For 16 crystals that contain molybdenum, the minimum optical phonon frequency and elastic constant C44 were obtained from PET-OMat-S calculations carried out in UPET, and the results are compiled below.

\begin{tabular}{lrrr}
\hline
crystal & structure & min. optical phonon at Γ (cm⁻¹) & C44 (GPa) \\
\hline
W3MoO12 & R-3 & -166.8 & 204.92 \\
Ti2Mo2CN & I-4m2 & 117.1 & 62.35 \\
KGdMo2O6 & P4/mmm & -82.2 & 52.01 \\
MoO3 & ReO3 type & -319.0 & 66.66 \\
W4MoN5 & P-6m2 & 47.7 & 87.92 \\
WMoO6 & Fm-3m & -182.3 & 67.68 \\
Ta2MoC3 & I4/mmm & 108.9 & 139.97 \\
Ti3CrMoN5 & I4mm & 68.3 & 52.34 \\
Hf4Mo2BN & P-3m1 & 19.7 & 23.24 \\
Co3MoSi3Ge & R3 & 115.6 & 82.37 \\
Hf2WMo2C5 & R-3m & -29.7 & 199.32 \\
Ca2NiMoO6 & Fm-3m & -211.5 & 58.88 \\
HfMoCN & P3m1 & 151.4 & 138.03 \\
CrMo3N4 & P-6m2 & 103.9 & 187.58 \\
Ti2Fe8WMo & P3m1 & 80.9 & 67.08 \\
Ti4MoN5 & R-3m & 106.6 & 169.70 \\
\hline
\end{tabular}

The minimum optical phonon frequencies are not ordered in any evident manner by the elastic constants C44. The occurrence of negative values among the tabulated phonon frequencies corresponds to imaginary modes, from which it is concluded that the structure is not stable in this form.